## Crystals of space group P2/c, with lattice parameter b, lattice parameter c, band gap and volume per atom

This table holds calculated lattice parameter b, lattice parameter c, band gap and volume per atom for 6 crystals of space group P2/c. The method is vdW-DF-cx, and the program is SIESTA.

```
crystal	b (Å)	c (Å)	band gap (eV)	volume per atom (Å³)
SnI4	8.1206	6.920	0.00	37.3
SnCl4	7.2465	6.191	1.97	26.9
TiCl4	7.2222	5.875	2.41	24.7
ZnWO4	5.7379	4.944	2.79	11.1
ZrCl4	7.3915	6.148	3.46	27.2
HfCl4	7.3696	6.113	3.84	26.9
```

The lattice parameter b ranges from 5.7379 Å for ZnWO4 up to 8.1206 Å for SnI4. Crystals with a larger lattice parameter b mostly have a larger volume per atom too.